This table gives 9 crystals of space group I4/mmm with their formation energy and minimum optical phonon frequency, calculated in GPAW with PBEsol.

```
crystal,formation energy (eV/atom),min. optical phonon at Γ (cm⁻¹)
Al2Fe,-0.374,265.63
Al2Mo,-0.088,247.96
Al2Ni,-0.394,206.31
TiAl3,-0.407,202.82
TaGe2,-0.287,168.35
ZrAu2,-0.649,108.17
NaSn2,-0.128,99.29
TaGa3,-0.233,89.04
BaAl4,-0.243,77.90
```

Minimum optical phonon frequency is highest for Al2Fe (265.63 cm⁻¹) and lowest for BaAl4 (77.90 cm⁻¹). No clear relation between minimum optical phonon frequency and formation energy shows in this table.